Crystals that contain gallium: effective electron mass, minimum direct gap and mean nearest-neighbour distance

Effective electron mass, minimum direct gap and mean nearest-neighbour distance, calculated with rev-vdW-DF2 in VASP 6.6.1, for 11 crystals that contain gallium. Values are below. Mean atomic mass here is a formula value, not an output of the runs.

| crystal | structure | electron mass (mₑ) | mean atomic mass (u) | minimum direct gap (eV) | mean nearest-neighbour distance (Å) |
|---|---|---|---|---|---|
| Ga2B2AsN3 | Pmm2 | 0.55 | 34.75 | 1.477 | 1.719 |
| Ga6Se5S | Cm | 0.11 | 70.44 | 0.776 | 2.443 |
| GaSe | P6_3mc | 0.10 | 74.35 | 0.672 | 2.469 |
| GaBN2 | Aem2 | 0.54 | 27.14 | 3.174 | 1.557 |
| GaTlO2 | P4mm | 0.25 | 76.53 | 1.447 | 2.068 |
| Ga2SeS | R3m | 0.15 | 62.62 | 1.042 | 2.417 |
| GaB2N3 | Cmcm | 0.53 | 22.23 | 2.588 | 1.508 |
| GaSeBr7 | Pc | 1.59 | 78.67 | 2.089 | 2.370 |
| Ga3In3Se4S2 | Cm | 0.11 | 77.80 | 0.513 | 2.499 |
| MgGa2H8 | P-3m1 | 0.48 | 15.62 | 4.098 | 1.618 |
| GaInBN3 | Cmcm | 0.23 | 39.56 | 0.709 | 1.707 |

For effective electron mass, GaSeBr7 is at the top with 1.59 mₑ and GaSe at the bottom with 0.10 mₑ. Most crystals here follow one pattern. The larger the effective electron mass, the larger the minimum direct gap. A few break it. Ga2B2AsN3 and MgGa2H8 go against this. Effective electron mass: 0.55 mₑ for Ga2B2AsN3, 0.48 mₑ for MgGa2H8. Minimum direct gap: 1.477 eV for Ga2B2AsN3, 4.098 eV for MgGa2H8. So Ga2B2AsN3 has the larger effective electron mass but the smaller minimum direct gap. 3 crystals contain sulfur. Their mean effective electron mass is 0.12 mₑ. The others average 0.53 mₑ.